## Volume per atom, longitudinal speed of sound and shear modulus, computed for crystals of space group C2

Listed are 16 crystals of space group C2. For each, volume per atom, longitudinal speed of sound and shear modulus were calculated with PET-OMAD-S, using UPET 0.3.1.

| crystal | volume per atom (Å³) | longitudinal speed of sound (km/s) | shear modulus (GPa) |
|---|---|---|---|
| In2Au2Te3S | 29.585 | 2.806 | 15.1 |
| Li2In4Bi2Se3S | 28.788 | 2.944 | 11.3 |
| TeSe5 | 25.298 | 3.242 | 23.3 |
| AlGa2In3Sb6 | 31.583 | 3.692 | 23.0 |
| Ta2Zn3CdN6 | 11.910 | 3.855 | 25.6 |
| SiGe4Sn | 21.367 | 4.128 | 32.4 |
| Mg6TeSe3S2 | 25.899 | 4.607 | 14.3 |
| Si5Ge6Pb | 22.584 | 4.916 | 36.0 |
| TaNb2Al2W3 | 16.063 | 4.998 | 88.4 |
| Al3Ga6In2SbP12 | 21.640 | 5.237 | 26.7 |
| TaNb3P4 | 15.540 | 6.332 | 97.3 |
| Ta3NbN4 | 10.662 | 6.506 | 195.5 |
| Al2Ga4AsP2N3 | 15.262 | 6.521 | 61.5 |
| TaNbN2 | 10.669 | 6.910 | 192.1 |
| TiNbSi3Ge | 14.503 | 7.160 | 109.1 |
| Sc6AlGaN8 | 10.607 | 9.199 | 141.1 |

Volume per atom and shear modulus tend to move in opposite directions across the table. TaNb2Al2W3 departs from the tendency relative to Ta2Zn3CdN6: volume per atom 16.063 Å³ against 11.910 Å³, shear modulus 88.4 GPa against 25.6 GPa. Its shear modulus is thus higher although its volume per atom is larger. The largest volume per atom in the table is that of AlGa2In3Sb6 (31.583 Å³), the smallest that of Sc6AlGaN8 (10.607 Å³).